# Calculated lattice parameter a, band gap and density of crystals of space group Amm2 that contain hydrogen

Listed are 8 crystals of space group Amm2 that contain hydrogen with their lattice parameter a, band gap and density, as calculated by PBEsol in GPAW 26.7.0.

```
crystal,a (Å),band gap (eV),density (g/cm³)
Sr3ZnHF7,3.8454,2.81,4.308
GePbH8,4.4328,0.00,4.991
BaSrPb2HF7,4.2306,3.13,6.201
Sr3MgHF7,4.0041,4.10,4.021
ZrMoH,4.4438,0.00,8.058
Sr3CaHF7,4.0263,4.84,3.947
BaSr3HF7,4.1424,4.61,4.393
TaNiH,4.1625,0.00,13.370
```

For ZrMoH, a lattice parameter a of 4.4438 Å is obtained, the largest in the table. The smallest, 3.8454 Å, is obtained for Sr3ZnHF7. A larger lattice parameter a mostly goes with a higher density. One departure from this is found for GePbH8 compared with TaNiH. The lattice parameter a is larger for GePbH8 (4.4328 Å against 4.1625 Å), but the density is lower (4.991 g/cm³ against 13.370 g/cm³). A further exception is found for Sr3CaHF7 and Sr3ZnHF7: Sr3CaHF7 has the larger lattice parameter a (4.0263 Å against 3.8454 Å), yet its density is lower (3.947 g/cm³ against 4.308 g/cm³).

Some of the crystals considered exist only on paper. Calculations of this kind do not settle whether all of them can be made.